Crystals of space group Imm2: formation energy and volume per atom

What follows is a table of formation energy and volume per atom for 19 crystals of space group Imm2, computed with PBE in VASP 6.6.1. I should add that the mean atomic mass was not calculated in the runs. You get it from the formula alone.

\begin{tabular}{lrrr}
\hline
crystal & formation energy (eV/atom) & volume per atom (Å³) & mean atomic mass (u) \\
\hline
Si3Ge3N8 & -0.407 & 9.31 & 29.6 \\
Si2GeC3 & 0.486 & 11.31 & 27.5 \\
HfTa2NbO8 & -2.787 & 12.21 & 63.4 \\
Na2LiN3O6 & -0.889 & 12.89 & 15.9 \\
DyVCr11 & 0.179 & 13.24 & 60.4 \\
Cr5FeAs3 & -0.049 & 13.34 & 60.1 \\
CoNi2Ru2Si10 & -0.370 & 13.94 & 44.0 \\
DyAl7Fe5 & -0.397 & 14.42 & 48.5 \\
Ta3Nb3As2P4 & -0.856 & 16.51 & 91.3 \\
NaSmCo6Sn4 & 0.030 & 17.80 & 83.5 \\
Zn3AlGa4 & 0.051 & 18.47 & 62.8 \\
Ga3Ni3P4Cl4 & -0.385 & 18.50 & 46.5 \\
NdV4Tl7Fe & 0.334 & 21.57 & 141.1 \\
Al3Ga2As3P2 & -0.475 & 22.47 & 50.7 \\
Zn2HgSe2S & -0.525 & 24.63 & 86.9 \\
Cr4Tl13Si4 & 0.275 & 24.85 & 141.8 \\
Al2Ga3Sb5 & -0.161 & 30.11 & 87.2 \\
In8Sb6AsP & -0.123 & 34.29 & 109.7 \\
Hg3Te2Se & -0.172 & 34.77 & 156.0 \\
\hline
\end{tabular}

On the whole, the mean atomic mass goes up with the volume per atom: where the volume per atom is larger, the mean atomic mass is mostly higher too. The tendency does not hold for Ga3Ni3P4Cl4 and HfTa2NbO8. Although Ga3Ni3P4Cl4 has a larger volume per atom (18.50 Å³ against 12.21 Å³), its mean atomic mass (46.5 u) is lower than that of HfTa2NbO8 (63.4 u). Of the crystals in the table, Hg3Te2Se has the largest volume per atom (34.77 Å³) and Si3Ge3N8 the smallest volume per atom (9.31 Å³). With PBE, expect volumes slightly above measured values and densities slightly below them.